Mean nearest-neighbour distance and density of crystals of space group P4/mmm

Below are calculated values of mean nearest-neighbour distance and density for 9 crystals of space group P4/mmm. The calculations used MACE-MPA-0 in MACE 0.3.16. The mean atomic mass is given for reference. It follows from the formula alone.

| crystal | mean nearest-neighbour distance (Å) | mean atomic mass (u) | density (g/cm³) |
|---|---|---|---|
| SrCaMn2O6 | 2.070 | 33.4 | 4.90 |
| Ca2HfNbO6 | 2.193 | 44.8 | 5.49 |
| Ba2NbFeO6 | 2.181 | 51.9 | 6.17 |
| TaAlC2 | 2.204 | 58.0 | 8.96 |
| Hf3SnO8 | 2.199 | 65.2 | 9.88 |
| YVAs2 | 2.751 | 72.4 | 5.71 |
| Hf2Co4SiGe | 2.525 | 86.7 | 10.73 |
| AlGaIr2 | 2.620 | 120.3 | 14.36 |
| SnPb | 3.168 | 163.0 | 8.48 |

Crystals with a higher density mostly have a higher mean atomic mass as well. The tendency has exceptions. Compare TaAlC2 with YVAs2. The density of TaAlC2 is higher, at 8.96 g/cm³ versus 5.71 g/cm³. Its mean atomic mass, at 58.0 u versus 72.4 u, is lower all the same. YVAs2 is less dense than TaAlC2 although its atoms are heavier. The reason is volume. Each atom of YVAs2 occupies 21.04 Å³, each atom of TaAlC2 10.75 Å³. Since density is mass over volume per atom, the extra room outweighs the extra mass. Likewise, Hf3SnO8 has a higher density than SnPb, at 9.88 g/cm³ compared with 8.48 g/cm³. Its mean atomic mass of 65.2 u is nevertheless lower than the 163.0 u of SnPb. More room per atom explains why SnPb is less dense than Hf3SnO8. The volume per atom is 31.90 Å³ for SnPb and 10.95 Å³ for Hf3SnO8. This difference outweighs the heavier atoms of SnPb. Density depends on nothing but these two quantities.